Crystals of two elements: elastic constant C11 and mean nearest-neighbour distance

Here we look at 11 crystals of two elements. Their elastic constant C11 and mean nearest-neighbour distance were calculated with WC, using GPAW, and are collected in the table.

```
crystal               C11 (GPa)  mean nearest-neighbour distance (Å)
TaC (zinc blende)        335.70                                 2.08
TaC (rock salt)          768.13                                 2.22
MgS (zinc blende)         70.48                                 2.45
GeSn (zinc blende)        82.32                                 2.65
VZn3 (Cu3Au type)        199.40                                 2.67
LiBr (rock salt)          55.30                                 2.72
BaO (rock salt)          142.35                                 2.76
Ti3Sn (Cu3Au type)       132.03                                 2.91
Mg2Pb (antifluorite)      67.49                                 2.96
LiI (rock salt)           44.53                                 2.96
LiMg (CsCl type)          35.10                                 2.97
```

On the whole, the mean nearest-neighbour distance decreases as the elastic constant C11 increases. Not every pair follows this. Although BaO has a higher elastic constant C11 than MgS (142.35 GPa against 70.48 GPa), its mean nearest-neighbour distance is larger (2.76 Å against 2.45 Å). Comparing Ti3Sn with LiBr gives a further exception. With an elastic constant C11 of 132.03 GPa, Ti3Sn lies above LiBr at 55.30 GPa, so Ti3Sn has the higher elastic constant C11. Even so, its mean nearest-neighbour distance of 2.91 Å is larger than the 2.72 Å found for LiBr. The mean nearest-neighbour distance ranges from 2.08 Å for TaC (zinc blende) up to 2.97 Å for LiMg.